Using PBE in the unnamed code, we calculated the shortest interatomic distances of 8 crystals of space group Pm-3m, which the table below summarizes. The mean atomic mass follows from the formula alone and does not depend on the calculations.

```
crystal,shortest distance (Å),mean atomic mass (u)
Mn3SiN,1.86,41
Cu3N,1.91,51
Ni,2.33,59
Mg3PbO,2.22,59
Mo,2.60,96
Ru,2.51,101
Ag,2.75,108
Pt,2.62,195
```

The largest shortest interatomic distance in the set belongs to Ag, at 2.75 Å, while Mn3SiN has the smallest shortest interatomic distance, at 1.86 Å. Where the shortest interatomic distance is larger, the mean atomic mass is usually higher too. Mo departs from this trend. Its shortest interatomic distance is larger than that of Ru (2.60 Å against 2.51 Å), yet its mean atomic mass is lower (96 u against 101 u). Mo and Pt are close in shortest interatomic distance (2.60 Å versus 2.62 Å) but differ clearly in mean atomic mass (96 u versus 195 u).